Data for crystals of space group R-3m: volume per atom and elastic constant C12

Calculations with PET-MAD-S 1.6 in UPET 0.3.1 were performed for 13 crystals of space group R-3m, and the resulting volume per atom and elastic constant C12 are collected in the table below.

| crystal | volume per atom (Å³) | C12 (GPa) |
|---|---|---|
| K4BrCl3 | 32.258 | 9 |
| Ti3PtS8 | 19.684 | 28 |
| Y2CF | 16.519 | 29 |
| In2TeS | 26.298 | 37 |
| CdPbSe2 | 26.060 | 44 |
| Zn2TeSe | 21.058 | 47 |
| Ni3Sn2Te2 | 19.372 | 55 |
| LuAgS2 | 20.685 | 63 |
| SiC | 10.798 | 89 |
| CdAu4 | 18.215 | 97 |
| Y5Al2N7 | 12.846 | 135 |
| Ti4MoC5 | 10.232 | 135 |
| ZrMoN2 | 11.054 | 192 |

In this set, the volume per atom is largest for K4BrCl3 and smallest for Ti4MoC5, with values of 32.258 Å³ and 10.232 Å³. A larger volume per atom tends to go with a lower elastic constant C12 in this table. This does not hold for LuAgS2 and Y2CF. The volume per atom of LuAgS2 is larger (20.685 Å³ against 16.519 Å³), but its elastic constant C12 is higher (63 GPa against 29 GPa). For the 3 crystals that contain carbon, the mean volume per atom is 12.516 Å³. For the remaining crystals it is 20.753 Å³.